**Calculated elastic constant C33, volume per atom and minimum direct gap for crystals that contain magnesium**

For 7 crystals that contain magnesium we calculated elastic constant C33, volume per atom and minimum direct gap with PBE, using GPAW 26.7.0, and collected the results in the table. The mean atomic mass needs no calculation, since the formula already fixes it. With PBE, volumes tend to come out slightly too large, which makes the densities slightly too low.

\begin{tabular}{lrrrrr}
\hline
crystal & structure & C33 (GPa) & volume per atom (Å³) & minimum direct gap (eV) & mean atomic mass (u) \\
\hline
K2MgI4 & I4/mmm & 24 & 43.476 & 2.8 & 87 \\
Mg3ZnO4 & P3m1 & 197 & 12.267 & 2.1 & 25 \\
Mg2GeO4 & P-3m1 & 309 & 11.451 & 3.3 & 26 \\
Mg3As2 & P-3m1 & 90 & 21.591 & 0.9 & 45 \\
MgZn2CdS4 & P3m1 & 111 & 22.268 & 1.6 & 49 \\
MgHg2Te3 & I-4m2 & 43 & 35.930 & 0.2 & 135 \\
SrMg2Bi2 & P-3m1 & 58 & 32.690 & 0.5 & 111 \\
\hline
\end{tabular}

- The elastic constant C33 ranges from 24 GPa for K2MgI4 up to 309 GPa for Mg2GeO4.
- The elastic constant C33 and the volume per atom tend to move in opposite directions: a higher elastic constant C33 usually comes with a smaller volume per atom.
- MgZn2CdS4 and Mg3As2 go against this. The elastic constant C33 is 111 GPa for MgZn2CdS4 and 90 GPa for Mg3As2, while the volume per atom is 22.268 Å³ for MgZn2CdS4 and 21.591 Å³ for Mg3As2, so MgZn2CdS4 has the larger volume per atom despite its higher elastic constant C33.